Band gap and formation energy computed for crystals that contain oxygen

The following table reports the band gap and formation energy of 9 crystals that contain oxygen. All values were computed at the PBEsol level with SIESTA 5.4.2.

\begin{tabular}{lrr}
\hline
crystal & band gap (eV) & formation energy (eV/atom) \\
\hline
Li2TaNbO6 (Amm2) & 3.29 & -2.5800 \\
LaSc2AlO6 (P-3m1) & 3.02 & -3.2264 \\
LuScO3 (R-3c) & 2.94 & -3.5449 \\
KNbO3 (cubic perovskite) & 1.39 & -2.7144 \\
MnCr2O4 (spinel) & 0.56 & -1.9373 \\
NbAg2AuO4 (P-6m2) & 0.00 & -0.9160 \\
TaPbO3 (cubic perovskite) & 0.00 & -2.1998 \\
W2CO (P-6m2) & 0.00 & -0.4087 \\
NaLaRu2O6 (P4/mmm) & 0.00 & -1.8128 \\
\hline
\end{tabular}

In general, a higher formation energy is accompanied by a smaller band gap. Not all crystals follow this pattern. The formation energy is higher for Li2TaNbO6 (−2.5800 eV/atom) than for LuScO3 (−3.5449 eV/atom), whereas the band gap of Li2TaNbO6 (3.29 eV) is larger than that of LuScO3 (2.94 eV).